Table of maximum atomic spin moment, transverse speed of sound and longitudinal speed of sound for crystals that contain platinum

Each row holds one of 9 crystals that contain platinum. The columns give maximum atomic spin moment, transverse speed of sound and longitudinal speed of sound. The values come from calculations with PBEsol in the unnamed plane-wave code.

```
crystal,structure,max. spin moment of an atom (μB),transverse speed of sound (km/s),longitudinal speed of sound (km/s)
Fe5Ni4Pt,P4/mmm,2.639,3.225,5.9
Ti2Co3Pt2Ir,C2/m,0.946,3.156,5.2
MnCo5Pt2,I4/mmm,2.793,2.949,5.3
FeCoNi4Pt3,Cm,2.875,2.716,5.2
Cr2Pd3Pt3,Fmmm,2.690,2.647,5.0
Fe2Ni4Pt3,C2/m,2.878,2.624,5.1
Co2NiPt5,I4/mmm,1.903,2.600,4.9
CoNiPt4,P4/mmm,1.997,2.444,4.7
CrPd3Pt,Cm,2.686,2.336,4.7
```

Of the crystals in the table, Fe5Ni4Pt has the highest transverse speed of sound, at 3.225 km/s. The lowest transverse speed of sound belongs to CrPd3Pt, at 2.336 km/s. A higher transverse speed of sound mostly goes with a higher longitudinal speed of sound. This is a tendency, not a strict rule. Compare Ti2Co3Pt2Ir with MnCo5Pt2. The transverse speed of sound of Ti2Co3Pt2Ir is higher: 3.156 km/s against 2.949 km/s. The longitudinal speed of sound of Ti2Co3Pt2Ir is lower: 5.2 km/s against 5.3 km/s.